Longitudinal speed of sound, Poisson's ratio and density of crystals that contain indium

This table brings together 10 crystals that contain indium and reports their longitudinal speed of sound, Poisson's ratio and density, which we compute with r2SCAN in VASP 6.6.1.

| crystal | longitudinal speed of sound (km/s) | Poisson's ratio | density (g/cm³) |
|---|---|---|---|
| In2AgAsSe2 (I-4m2) | 3.70 | 0.35 | 5.588 |
| YSc2InN4 (R-3m) | 7.86 | 0.24 | 5.781 |
| In4AsN3 (P-43m) | 5.00 | 0.33 | 6.495 |
| In4AsP3 (Pm) | 4.70 | 0.29 | 4.932 |
| AlInAs2 (P3m1) | 4.87 | 0.27 | 4.740 |
| AlInP2 (P-4m2) | 6.07 | 0.27 | 3.692 |
| InSiCN (P3m1) | 7.54 | 0.25 | 5.559 |
| Sc2AlInN4 (P-4m2) | 7.23 | 0.35 | 4.367 |
| AlGaInN3 (P6_3mc) | 7.23 | 0.28 | 5.646 |
| AlIn2AsP2 (P3m1) | 5.23 | 0.28 | 4.403 |

The density ranges from 3.692 g/cm³ for AlInP2 to 6.495 g/cm³ for In4AsN3. In this set, the density does not follow the longitudinal speed of sound in any recognizable way. The 3 crystals that contain phosphorus have a mean density of 4.342 g/cm³, the others one of 5.454 g/cm³.